# Computed Fermi velocity and density of states near the Fermi level of crystals of two elements

We calculated the Fermi velocity and density of states near the Fermi level of 7 crystals of two elements with PBEsol, using GPAW 26.7.0, and the results are collected in the table. The mean atomic mass is not a calculated result. It follows directly from the formula.

| crystal | structure | mean atomic mass (u) | mean Fermi velocity (×10⁵ m/s) | DOS within 0.2 eV of the Fermi level (states/eV per atom) |
|---|---|---|---|---|
| AlOs3 | Fm-3m | 149.4 | 2.573 | 1.05 |
| ScZn | CsCl type | 55.2 | 3.352 | 0.96 |
| RhRu | Cmmm | 102.0 | 3.955 | 1.71 |
| NbAl | WC type | 59.9 | 4.801 | 0.69 |
| MnS | rock salt | 43.5 | 5.809 | 0.63 |
| GaPb | NiAs type | 138.5 | 10.126 | 0.42 |
| Ge2Sn | P6/mmm | 88.0 | 13.006 | 0.45 |

No crystal in the table exceeds RhRu in density of states near the Fermi level, which reaches 1.71 states/eV per atom there, and none falls below GaPb, at 0.42 states/eV per atom. If we compare the Fermi velocity with the density of states near the Fermi level, the one generally rises as the other falls, though not in every case. RhRu does not fit this tendency: its Fermi velocity is higher than that of AlOs3 (3.955 ×10⁵ m/s against 2.573 ×10⁵ m/s), yet its density of states near the Fermi level is higher (1.71 states/eV per atom against 1.05 states/eV per atom).